The net spin moment per atom outside the frozen 4f shells and band gap on the k-point mesh shown here for 6 crystals of four elements were not measured but calculated, with r2SCAN as implemented in VASP. The crystal structures had been relaxed beforehand with PBE+U. Zero stands for any gap under 0.1 eV.

| crystal | net moment per atom, without frozen 4f (μB) | gap on the k-point mesh (eV) |
|---|---|---|
| Sr3NdMn2O8 (Amm2) | 0.5 | 0.00 |
| Tb2MnSbO7 (Imma) | 0.4 | 0.00 |
| Ba2Pr2Co4O11 (I4/mmm) | 0.6 | 0.00 |
| Pr2MnRhO6 (P2_1/c) | 0.4 | 0.31 |
| Ho2FeTcO6 (I4/m) | 0.1 | 0.57 |
| Tm2CrPtO6 (P2_1/c) | 0.2 | 0.66 |

The net spin moment per atom outside the frozen 4f shells and the band gap on the k-point mesh tended to move in opposite directions: where the net spin moment per atom outside the frozen 4f shells was larger, the band gap on the k-point mesh was usually smaller. This did not hold for Tm2CrPtO6 and Ho2FeTcO6. The net spin moment per atom outside the frozen 4f shells of Tm2CrPtO6, 0.2 μB, exceeded that of Ho2FeTcO6, 0.1 μB, but the band gap on the k-point mesh of Tm2CrPtO6 was larger, at 0.66 eV against 0.57 eV.